Crystals of space group I4/mmm, calculated maximum zone-centre phonon frequency without LO shift and Fermi velocity

Listed are 9 crystals of space group I4/mmm with their maximum zone-centre phonon frequency without LO shift and Fermi velocity, as calculated with PBE in the unnamed code.

| crystal | max. phonon at Γ, no LO shift (cm⁻¹) | mean Fermi velocity (×10⁵ m/s) |
|---|---|---|
| LaB2 | 1086 | 5.25 |
| NbSi2 | 326 | 6.74 |
| NbAl2Ni | 324 | 2.77 |
| Co2Cu | 261 | 3.42 |
| PtRu2 | 258 | 5.30 |
| NiCu2 | 243 | 4.40 |
| Cu2Pt | 226 | 7.70 |
| Pd2Pt | 189 | 2.83 |
| Pt3W | 175 | 4.12 |

The maximum zone-centre phonon frequency without LO shift and the Fermi velocity show no clear relation in this table. Of the crystals listed, LaB2 has the highest maximum zone-centre phonon frequency without LO shift (1086 cm⁻¹) and Pt3W the lowest maximum zone-centre phonon frequency without LO shift (175 cm⁻¹).